# Table of mean nearest-neighbour distance and band gap: sheets that contain phosphorus

Each of the 8 sheets that contain phosphorus below was calculated with PBE in GPAW 26.7.0, and the table gives the resulting mean nearest-neighbour distance and band gap.

```
crystal,mean nearest-neighbour distance (Å),band gap (eV)
TaNbIn2P4I4,2.628,0.3
TaNbIn2P4Br4,2.545,0.4
TaNbIn2P4Cl4,2.490,0.4
Si6As5P,2.358,1.7
ZnSnPCl,2.593,0.5
AlCuPBr,2.360,0.0
WMo3P4Br4,2.505,0.3
MoPBr,2.519,0.2
```

The band gaps do not follow the mean nearest-neighbour distances in any clear way in these data. The mean nearest-neighbour distance is almost equal for Si6As5P (2.358 Å) and AlCuPBr (2.360 Å), but the band gap is 1.7 eV for the first and 0.0 eV for the second.